# The maximum atomic spin moment and density of states near the Fermi level of point defects in crystals that contain indium

For 6 point defects in crystals that contain indium, we calculated the maximum atomic spin moment and density of states near the Fermi level with LDA, using SIESTA. The results are collected in the table below. We used structures that had previously been relaxed with PBEsol.

| crystal | crystal structure | defect | max. spin moment of an atom (μB) | DOS within 0.4 eV of the Fermi level (states/eV per atom) |
|---|---|---|---|---|
| LiInO | P4/mmm | 12.5% Co | 1.17 | 0.30 |
| InCuSnO4 | Imma | In-on-Cu antisite, cell of 28 atoms | 0.00 | 0.20 |
| MnInO3 | P6_3/mmc | 12.5% Sn | 3.77 | 0.20 |
| In2Ni6BiSb | Pmm2 | 8.33% Mn | 2.46 | 0.67 |
| In2FeS4 | spinel | P-doped, cell of 28 atoms | 3.20 | 0.45 |
| MnIn2FeO6 | P-6m2 | In vacancy, cell of 29 atoms | 3.24 | 0.29 |

The maximum atomic spin moment and the density of states near the Fermi level do not appear to be related in any systematic way here.